We calculated the band gap and effective electron mass of 6 crystals that contain rubidium with SCAN in VASP. The table collects the results. Prior to these calculations, the structures were relaxed with PBEsol. The mean atomic mass follows from the formula and is not a calculated result.

| crystal | mean atomic mass (u) | band gap (eV) | electron mass (mₑ) |
|---|---|---|---|
| RbLaHf2S6 (P4/mmm) | 77 | 0.711 | 0.28 |
| Rb2Sn2BrCl5 (Cmmm) | 67 | 0.872 | 0.21 |
| RbTiCuN2 (P-4m2) | 45 | 1.054 | 0.44 |
| CsRbTeI6 (F-43m) | 123 | 1.377 | 0.25 |
| Cs3RbH4 (Pm-3m) | 61 | 2.054 | 0.48 |
| CsRb3H4 (Pm-3m) | 49 | 2.780 | 0.48 |

A larger band gap mostly goes with a larger effective electron mass. Rb2Sn2BrCl5 runs against this tendency: its band gap is larger than that of RbLaHf2S6 (0.872 eV vs. 0.711 eV), but its effective electron mass is smaller (0.21 mₑ vs. 0.28 mₑ). The 3 crystals that contain caesium have a mean band gap of 2.070 eV, the others one of 0.879 eV. The band gap is largest for CsRb3H4 (2.780 eV) and smallest for RbLaHf2S6 (0.711 eV).

These calculations do not show whether all of these crystals can be made, and some exist only on paper.